We calculate the density of states near the Fermi level, mean nearest-neighbour distance and density of 6 crystals that contain nitrogen with HSE12, using the unnamed plane-wave code, and collect the results in the table below.

\begin{tabular}{lrrr}
\hline
crystal & DOS within 0.2 eV of the Fermi level (states/eV per atom) & mean nearest-neighbour distance (Å) & density (g/cm³) \\
\hline
Ta2VN3 (R32) & 0.0 & 2.153 & 12.683 \\
NbN (WC type) & 0.0 & 2.214 & 8.362 \\
Ta2N (P-31m) & 0.2 & 2.140 & 15.812 \\
MoN (P6\_3/mmc) & 0.2 & 2.133 & 9.392 \\
VMo2N3 (R32) & 0.4 & 2.104 & 8.483 \\
VW2N3 (R32) & 0.4 & 2.117 & 13.507 \\
\hline
\end{tabular}

The largest value of the mean nearest-neighbour distance belongs to NbN (2.214 Å) and the smallest to VMo2N3 (2.104 Å). Crystals with a larger mean nearest-neighbour distance mostly have a lower density of states near the Fermi level.